## Crystals that contain magnesium and their computed effective hole mass and band gap

We calculated effective hole mass and band gap for 9 crystals that contain magnesium. The method was revTPSS, and the program was VASP 6.6.1. The crystal structures were relaxed beforehand with r2SCAN. The formula of each crystal fixes its mean atomic mass. The calculations play no part in it.

```
crystal,hole mass (mₑ),mean atomic mass (u),band gap (eV)
Mg4Hg2Te4SeS (C2),0.3,93.3,1.14
Mg2Cd4Se3S3 (P3m1),0.4,69.3,1.29
SrMgSe2 (P4/mmm),0.3,67.5,1.17
Mg4As2Se (P-6m2),0.5,46.6,0.78
MgSnO2 (Pmmn),0.7,43.8,1.69
MgZnSn2O6 (R3),1.8,42.3,1.93
MgCdC2S6 (R-3),1.1,35.3,1.01
CaMgS2 (P4/mmm),0.5,32.1,2.42
Mg3ZnSi2Ge2O12 (P1),2.4,26.6,3.26
```

For the 3 crystals that contain oxygen, the mean effective hole mass is 1.6 mₑ. For the rest it is 0.5 mₑ. As a tendency, a higher mean atomic mass goes with a smaller effective hole mass. MgZnSn2O6 and CaMgS2 go against the tendency. The mean atomic mass is higher for MgZnSn2O6, at 42.3 u against 32.1 u. Its effective hole mass is still larger, at 1.8 mₑ against 0.5 mₑ.